Crystals that contain aluminium: calculated band gap and mean nearest-neighbour distance

Calculated values of the band gap and mean nearest-neighbour distance are reported for 20 crystals that contain aluminium. CP2K 2026.2 was used throughout, with LDA as the method. Unlike the other columns, the mean atomic mass is determined by the composition alone and was not calculated.

```
crystal       structure  mean atomic mass (u)  band gap (eV)  mean nearest-neighbour distance (Å)
Al2GaP3            Imm2                  36.1           1.46                               2.3468
Al3InAs4          P-43m                  61.9           1.40                               2.4650
Al2InBN4           P3m1                  29.5           1.30                               1.7854
Al2HgTe4            I-4                 109.3           1.24                               2.6420
Al2Ga3AsP4          R3m                  46.2           1.20                               2.3517
Al5Ga3As8          P3m1                  59.0           0.88                               2.4340
MgAlGa3CdSe8        R3m                  71.8           0.48                               2.5571
Al2B4P3N3          Amm2                  19.3           0.44                               1.6501
AlGa3SbAs3         Pmm2                  72.8           0.43                               2.4688
AlB3As4            Amm2                  44.9           0.41                               2.1075
AlGa5Sb5As         Pmm2                  88.3           0.17                               2.5842
Sc3AlN4          I4/mmm                  27.2           0.17                               2.1283
Al3SbN2            Imm2                  38.5           0.00                               2.0292
Al4As2PN           Pmm2                  37.8           0.00                               2.1035
Zr2AlC         P6_3/mmc                  55.4           0.00                               2.4489
AlGaSbP             R3m                  62.4           0.00                               2.4240
TiAlCu2         Heusler                  50.5           0.00                               2.5539
AlIn2As2N          Imm2                  70.1           0.00                               2.3067
AlGa2In3Sb6        P31m                 103.5           0.00                               2.6763
Al2In2BiP3           Pm                  73.2           0.00                               2.4674
```

Within this set, the mean atomic mass and the band gap appear to be unrelated. It should be kept in mind that such calculations give no indication of whether every one of these crystals can be synthesized. Some are known only on paper.